Listed here are the formation energy and longitudinal speed of sound of 6 crystals of space group Pmn2_1 that contain oxygen, as obtained from SevenNet-l3i5 calculations run in SevenNet.

```json
[
  {"crystal": "LuTaO4", "formation energy (eV/atom)": -3.1865, "longitudinal speed of sound (km/s)": 5.0},
  {"crystal": "ScTaO4", "formation energy (eV/atom)": -3.1197, "longitudinal speed of sound (km/s)": 5.9},
  {"crystal": "ZrNbO4", "formation energy (eV/atom)": -2.8060, "longitudinal speed of sound (km/s)": 7.3},
  {"crystal": "TiSiO4", "formation energy (eV/atom)": -2.7769, "longitudinal speed of sound (km/s)": 9.8},
  {"crystal": "Zr2SO3", "formation energy (eV/atom)": -2.6517, "longitudinal speed of sound (km/s)": 6.2},
  {"crystal": "SrIr2PbO6", "formation energy (eV/atom)": -1.1643, "longitudinal speed of sound (km/s)": 4.9}
]
```

The highest longitudinal speed of sound in the table belongs to TiSiO4, at 9.8 km/s. The lowest belongs to SrIr2PbO6, at 4.9 km/s. Knowing the formation energy of a crystal in this table tells little about its longitudinal speed of sound. The formation energy hardly differs between ZrNbO4 (-2.8060 eV/atom) and TiSiO4 (-2.7769 eV/atom), while the longitudinal speed of sound does: 7.3 km/s for ZrNbO4, 9.8 km/s for TiSiO4.